**Maximum gap near the Fermi level, distance to the site's neighbours and change in volume per atom across point defects in crystals that contain silicon**

We calculated maximum gap near the Fermi level, distance to the site's neighbours and change in volume per atom for 14 point defects in crystals that contain silicon with PBEsol, using VASP. The table gives the results.

| crystal | crystal structure | defect | max. gap near the Fermi level (eV) | mean distance to neighbours (Å) | change in volume (%) |
|---|---|---|---|---|---|
| YScSi2O7 | C2 | 4.76% N | 2.9 | 1.71 | 0.91 |
| La2SiO5 | P2_1/c | Ge-doped, cell of 32 atoms | 4.4 | 1.76 | 0.94 |
| Si3N4 | I-43d | 12.5% C | 2.6 | 1.82 | 2.28 |
| Si5GeN8 | Cc | Ga-doped, cell of 28 atoms | 4.1 | 1.87 | 2.14 |
| SiGeO4 | Cmmm | 12.5% Ga, −2.25% biaxial strain in the (001) plane | 3.5 | 1.91 | 0.22 |
| SnSiO4 | Cmmm | B-doped, cell of 24 atoms | 1.7 | 1.93 | 3.04 |
| SiC | wurtzite | V-doped, cell of 36 atoms | 1.3 | 1.96 | 0.84 |
| Si2GeN4 | Imma | O-doped, cell of 28 atoms | 1.7 | 2.02 | 1.00 |
| Si2GeSn3N8 | Pm | Bi-doped, cell of 28 atoms | 0.4 | 2.16 | 0.68 |
| Si9Ge | R3m | 3.7% P | 0.4 | 2.37 | −0.71 |
| VCoNiSi3 | R3m | 14.3% Ru | 0.3 | 2.40 | 1.50 |
| VCoSi | I-4m2 | Hf-doped, −1% biaxial strain in the (001) plane, cell of 24 atoms | 0.4 | 2.41 | 1.66 |
| MgZnSi2As4 | I-4 | 25% Ga | 1.0 | 2.43 | 1.17 |
| SrCaSi | Pnma | 12.5% As | 0.4 | 3.28 | −0.48 |

No clear link between the distance to the site's neighbours and the change in volume per atom appears here.